# Calculated formation energy and mean nearest-neighbour distance of crystals of space group P4/nmm

The table lists 10 crystals of space group P4/nmm with their formation energy and mean nearest-neighbour distance. All values were calculated with MACE-MPA-0 in MACE 0.3.16.

```
crystal     formation energy (eV/atom)  mean nearest-neighbour distance (Å)
BaCaLuAsO6                       -2.74                               2.0758
ThAgPO                           -1.95                               2.5377
ThPS                             -1.56                               2.8560
ZrS                              -1.47                               2.6325
ThP2                             -1.06                               2.8460
CeAsP                            -1.04                               2.8160
CeRuSi                           -0.76                               2.6470
CeCoSi                           -0.67                               2.5557
TaSiAs                           -0.52                               2.6180
CuW                               0.33                               2.5780
```

No clear link between the mean nearest-neighbour distance and the formation energy appears in these results. The highest formation energy belongs to CuW, at 0.33 eV/atom. The lowest belongs to BaCaLuAsO6, at -2.74 eV/atom. The mean nearest-neighbour distance of ThAgPO is 2.5377 Å, close to the 2.5557 Å of CeCoSi. The formation energy, however, is -1.95 eV/atom for ThAgPO and -0.67 eV/atom for CeCoSi.